Mean nearest-neighbour distance, bulk modulus and maximum zone-centre phonon frequency without LO shift of crystals of space group Cmmm from calculation

The following table gives mean nearest-neighbour distance, bulk modulus and maximum zone-centre phonon frequency without LO shift for 11 crystals of space group Cmmm. The values were obtained with SevenNet-l3i5, as implemented in SevenNet 0.13.0.

```
crystal     mean nearest-neighbour distance (Å)  bulk modulus (GPa)  max. phonon at Γ, no LO shift (cm⁻¹)
NbPO4                                      1.78                 290                                757.56
PtRuO4                                     1.99                 245                                728.06
HfTi2TaO8                                  2.01                 203                                689.65
Sc5InN6                                    2.25                 197                                592.29
ZrNb3O8                                    2.19                 245                                557.90
Ba2SrNb3O9                                 2.23                 168                                545.29
MnAl4NiIr2                                 2.56                 167                                407.69
Co3PtSi8                                   2.31                 163                                372.52
AlCoCu2                                    2.51                 162                                367.79
Mn3Zn4Ni                                   2.61                 125                                282.91
Fe4Co2NiPt                                 2.46                 176                                256.43
```

In general, the mean nearest-neighbour distance is smaller where the bulk modulus is higher. The tendency fails for Sc5InN6 and Ba2SrNb3O9. Although Sc5InN6 has the higher bulk modulus, 197 GPa against 168 GPa, its mean nearest-neighbour distance of 2.25 Å is larger than the 2.23 Å of Ba2SrNb3O9. The highest bulk modulus belongs to NbPO4 (290 GPa). The lowest belongs to Mn3Zn4Ni (125 GPa).